## Crystals of three elements, formation energy and density of states near the Fermi level

Data: formation energy and density of states near the Fermi level of 11 crystals of three elements, each value calculated in GPAW 26.7.0 with PBE.

```
crystal    structure  formation energy (eV/atom)  DOS within 0.2 eV of the Fermi level (states/eV per atom)
TiVP2           Imm2                     −0.9163                                                      0.915
ZrCr3B2       P6/mmm                     −0.2615                                                      0.651
Al3Co2Ag          Cm                     −0.2140                                                      0.548
ScZnAu      P6_3/mmc                     −0.6295                                                      0.541
AlIn2P3        P-3m1                     −0.1019                                                      0.479
HfTaGa4         Pmmm                     −0.1303                                                      0.420
AgAu3Sn4        P2/m                     −0.1436                                                      0.367
TaMoB2          R-3m                     −0.4631                                                      0.329
ZrHfN2      I4_1/amd                     −1.7252                                                      0.312
Mg2ZnAg      Heusler                     −0.1590                                                      0.284
Ni4Pt2Si3       Amm2                     −0.5453                                                      0.245
```

Between the formation energy and the density of states near the Fermi level there is no clear relation in this data. Highest value of density of states near the Fermi level: TiVP2, 0.915 states/eV per atom. Lowest value: Ni4Pt2Si3, 0.245 states/eV per atom.